I ran MS2 calculations in VASP 6.6.1 for 13 crystals that contain niobium, and the table collects the resulting density and formation energy.

| crystal | density (g/cm³) | formation energy (eV/atom) |
|---|---|---|
| TaNb (Cmmm) | 12.745 | 0.00 |
| NbMo (Cmmm) | 9.408 | −0.07 |
| Nb3Sn (Cu3Au type) | 8.859 | −0.19 |
| TiNb3H8 (Pm-3m) | 6.098 | −0.35 |
| NbCrN2 (P-6m2) | 7.509 | −0.72 |
| NbVN2 (P-6m2) | 7.364 | −1.22 |
| NbPb2BiO6 (Pmm2) | 8.043 | −1.68 |
| TiNbPb2O6 (Pmm2) | 8.360 | −2.26 |
| NbInO4 (P2/c) | 6.221 | −2.43 |
| NaNbO3 (cubic perovskite) | 4.296 | −2.48 |
| KNbO3 (P4mm) | 4.517 | −2.55 |
| KNbO3 (Amm2) | 4.509 | −2.55 |
| Na2TaNbO6 (R-3) | 5.782 | −2.63 |

Looking at the formation energy, the range runs from −2.63 eV/atom for Na2TaNbO6 up to 0.00 eV/atom for TaNb. The formation energy and the density broadly move together here. A higher formation energy usually means a higher density, though not in every case. An example that does not fit is TiNb3H8 against TiNbPb2O6: −0.35 eV/atom against −2.26 eV/atom in formation energy, but 6.098 g/cm³ against 8.360 g/cm³ in density, so the density of TiNb3H8 is lower.